The density of states near the Fermi level and volume per atom given here for 10 crystals that contain titanium were calculated, with r2SCAN as the method and GPAW as the code.

```
crystal,DOS within 0.2 eV of the Fermi level (states/eV per atom),volume per atom (Å³)
HfTiSi3Ge (C2),0.3,15.533
TiNbAlC (P-6m2),0.3,14.211
ZrTi2MoC4 (C2/m),0.3,10.849
TiMo7 (C2/m),0.5,15.646
Ti2V2PdSi3 (Pmmm),0.7,13.783
TiTaC (P-3m1),0.8,13.470
TiTa2Nb2Ru5 (P4/mmm),0.8,15.580
TiAl2 (Immm),0.9,16.113
Ti3AlGe (Pm-3m),0.9,20.121
Ti2Co (antifluorite),0.9,15.995
```

At the top of the range in volume per atom sits Ti3AlGe with 20.121 Å³, and at the bottom ZrTi2MoC4 with 10.849 Å³. In most cases, the crystal with the larger volume per atom also has the higher density of states near the Fermi level. Against the tendency, the density of states near the Fermi level of HfTiSi3Ge is lower than that of TiTaC (0.3 states/eV per atom against 0.8 states/eV per atom), even though HfTiSi3Ge has the larger volume per atom (15.533 Å³ against 13.470 Å³). For the 3 entries that contain carbon, the volume per atom averages 12.843 Å³. The remaining entries average 16.110 Å³. With 15.646 Å³ and 15.580 Å³, TiMo7 and TiTa2Nb2Ru5 are nearly equal in volume per atom, yet the density of states near the Fermi level is 0.5 states/eV per atom for TiMo7 and 0.8 states/eV per atom for TiTa2Nb2Ru5.